Here, 6 films with (100) faces are listed with their density of states near the Fermi level and work function. Each value was computed with r2SCAN+SOC in the unnamed code. The crystal structures had been relaxed with r2SCAN before these calculations.

```json
[
  {"crystal": "BaPtSi3(100)", "crystal structure": "I4mm", "film": "11.0 Å", "DOS within 0.2 eV of the Fermi level (states/eV per atom)": 0.4, "work function (eV)": 3.6},
  {"crystal": "Hf2TiN3(100)", "crystal structure": "P2_1/m", "film": "16.2 Å", "DOS within 0.2 eV of the Fermi level (states/eV per atom)": 0.4, "work function (eV)": 3.9},
  {"crystal": "Ta6Nb(100)", "crystal structure": "C2/m", "film": "15.4 Å", "DOS within 0.2 eV of the Fermi level (states/eV per atom)": 1.2, "work function (eV)": 4.1},
  {"crystal": "ThAu2Si2(100)", "crystal structure": "I4/mmm", "film": "8.6 Å", "DOS within 0.2 eV of the Fermi level (states/eV per atom)": 0.5, "work function (eV)": 4.4},
  {"crystal": "ThPt2B2C(100)", "crystal structure": "I4/mmm", "film": "7.6 Å", "DOS within 0.2 eV of the Fermi level (states/eV per atom)": 0.6, "work function (eV)": 4.4},
  {"crystal": "RuB2(100)", "crystal structure": "Pmmn", "film": "18.5 Å", "DOS within 0.2 eV of the Fermi level (states/eV per atom)": 0.2, "work function (eV)": 5.0}
]
```

Ta6Nb(100) has a density of states near the Fermi level of 1.2 states/eV per atom. This is the highest density of states near the Fermi level in the table. RuB2(100) has the lowest density of states near the Fermi level, at 0.2 states/eV per atom. In this table, the density of states near the Fermi level and the work function are not clearly related.